Here we report calculated density and transverse speed of sound for 9 crystals that contain magnesium. All values come from PBEsol calculations run in GPAW.

```
crystal,structure,density (g/cm³),transverse speed of sound (km/s)
LiMg2Ag3,P-3m1,6.18,2.015
MgPd,R-3m,6.76,2.117
LaMg3,Fm-3m,3.44,2.832
MgCdO2,P4/mmm,6.09,3.401
MgSb2O6,P-42_1m,5.80,3.701
Mg2Ge,antifluorite,3.12,3.740
Mg8Si3Sn,Pm-3m,2.49,3.959
CaMgSi,P4/nmm,2.24,4.060
Mg4ZnCdO6,P2/m,5.10,4.114
```

Crystals with a higher density tend to have a lower transverse speed of sound, though not necessarily without exceptions. One exception is given by MgSb2O6 and LaMg3: the density is higher for MgSb2O6 (5.80 g/cm³) than for LaMg3 (3.44 g/cm³), while the transverse speed of sound is higher for MgSb2O6 (3.701 km/s) than for LaMg3 (2.832 km/s).